## Table of crystals of space group P31m that contain nitrogen with their mean nearest-neighbour distance, band gap and lattice parameter c

For 15 crystals of space group P31m that contain nitrogen, the table gives the mean nearest-neighbour distance, band gap and lattice parameter c that PBE calculations in the unnamed plane-wave code yield.

| crystal | mean nearest-neighbour distance (Å) | band gap (eV) | c (Å) |
|---|---|---|---|
| AlGa5N6 | 1.940 | 2.1 | 5.210 |
| B6SbP2N3 | 1.735 | 0.0 | 5.043 |
| AlB5N6 | 1.596 | 5.2 | 4.327 |
| Ga6As3P2N | 2.243 | 0.0 | 6.342 |
| B6P5N | 1.805 | 0.9 | 5.136 |
| Al5InN6 | 1.920 | 2.9 | 5.148 |
| AlIn5P3N3 | 2.225 | 0.0 | 6.397 |
| Zr3Hf2NbC3N3 | 2.266 | 0.0 | 5.511 |
| Ga2InB3P3N3 | 1.801 | 0.3 | 5.494 |
| B6Sb2PN3 | 1.765 | 0.0 | 5.225 |
| Al5BN6 | 1.772 | 4.4 | 4.864 |
| Al6As3P2N | 2.215 | 0.7 | 6.267 |
| In6As3P2N | 2.445 | 0.0 | 6.856 |
| AlIn5N6 | 2.062 | 0.2 | 5.656 |
| Al5InP3N3 | 2.073 | 0.0 | 5.943 |

A similar lattice parameter c, 5.210 Å for AlGa5N6 and 5.225 Å for B6Sb2PN3, does not bring a similar band gap. The values are 2.1 eV and 0.0 eV. As a rule, the band gap is smaller where the lattice parameter c is larger. Compare Al6As3P2N with B6SbP2N3: the lattice parameter c is 6.267 Å for Al6As3P2N and 5.043 Å for B6SbP2N3, while the band gap is 0.7 eV and 0.0 eV. So the crystal with the larger lattice parameter c here has the larger band gap. Another exception comes from AlIn5N6 and B6Sb2PN3. The lattice parameter c of AlIn5N6 is larger (5.656 Å versus 5.225 Å), yet AlIn5N6 has a larger band gap than B6Sb2PN3, with 0.2 eV compared with 0.0 eV. The 9 crystals that contain phosphorus have a mean band gap of 0.2 eV, the others a mean of 2.5 eV.

Some of these crystals exist only on paper, and calculations like these cannot show whether all of them can be made.